Below are 10 crystals that contain cadmium with their volume per atom, minimum optical phonon frequency and maximum zone-centre phonon frequency without LO shift, each calculated in the unnamed plane-wave code using r2SCAN.

```json
[
  {"crystal": "ZnCd4Te3Se2", "structure": "R3m", "volume per atom (Å³)": 31.262, "min. optical phonon at Γ (cm⁻¹)": 22.2, "max. phonon at Γ, no LO shift (cm⁻¹)": 215.3},
  {"crystal": "CdSe", "structure": "P4_2/mnm", "volume per atom (Å³)": 30.327, "min. optical phonon at Γ (cm⁻¹)": 11.4, "max. phonon at Γ, no LO shift (cm⁻¹)": 191.5},
  {"crystal": "Zn2CdSe3", "structure": "P3m1", "volume per atom (Å³)": 24.690, "min. optical phonon at Γ (cm⁻¹)": 25.6, "max. phonon at Γ, no LO shift (cm⁻¹)": 238.8},
  {"crystal": "ZnCdSeS", "structure": "R3m", "volume per atom (Å³)": 23.970, "min. optical phonon at Γ (cm⁻¹)": 46.9, "max. phonon at Γ, no LO shift (cm⁻¹)": 276.8},
  {"crystal": "Cd4Ni", "structure": "I4/mmm", "volume per atom (Å³)": 21.936, "min. optical phonon at Γ (cm⁻¹)": 49.1, "max. phonon at Γ, no LO shift (cm⁻¹)": 193.4},
  {"crystal": "Al7Cd", "structure": "P4/mmm", "volume per atom (Å³)": 16.834, "min. optical phonon at Γ (cm⁻¹)": 100.6, "max. phonon at Γ, no LO shift (cm⁻¹)": 317.6},
  {"crystal": "CdF2", "structure": "fluorite", "volume per atom (Å³)": 13.038, "min. optical phonon at Γ (cm⁻¹)": 223.7, "max. phonon at Γ, no LO shift (cm⁻¹)": 312.1},
  {"crystal": "HfCd2O4", "structure": "Pbam", "volume per atom (Å³)": 12.928, "min. optical phonon at Γ (cm⁻¹)": 63.1, "max. phonon at Γ, no LO shift (cm⁻¹)": 655.6},
  {"crystal": "Y2CdSiO6", "structure": "R-3", "volume per atom (Å³)": 11.623, "min. optical phonon at Γ (cm⁻¹)": 132.7, "max. phonon at Γ, no LO shift (cm⁻¹)": 738.4},
  {"crystal": "Li2CdCo6Si3", "structure": "Cmmm", "volume per atom (Å³)": 11.263, "min. optical phonon at Γ (cm⁻¹)": 127.6, "max. phonon at Γ, no LO shift (cm⁻¹)": 457.0}
]
```

Crystals with a higher minimum optical phonon frequency tend to have a smaller volume per atom. Exceptions exist, among them CdF2 and Li2CdCo6Si3. The minimum optical phonon frequency of CdF2 is higher (223.7 cm⁻¹ versus 127.6 cm⁻¹), while its volume per atom is larger (13.038 Å³ versus 11.263 Å³). The mean volume per atom is 27.562 Å³ for the 4 crystals that contain selenium and 14.604 Å³ for all others. The largest volume per atom belongs to ZnCd4Te3Se2 (31.262 Å³), the smallest to Li2CdCo6Si3 (11.263 Å³).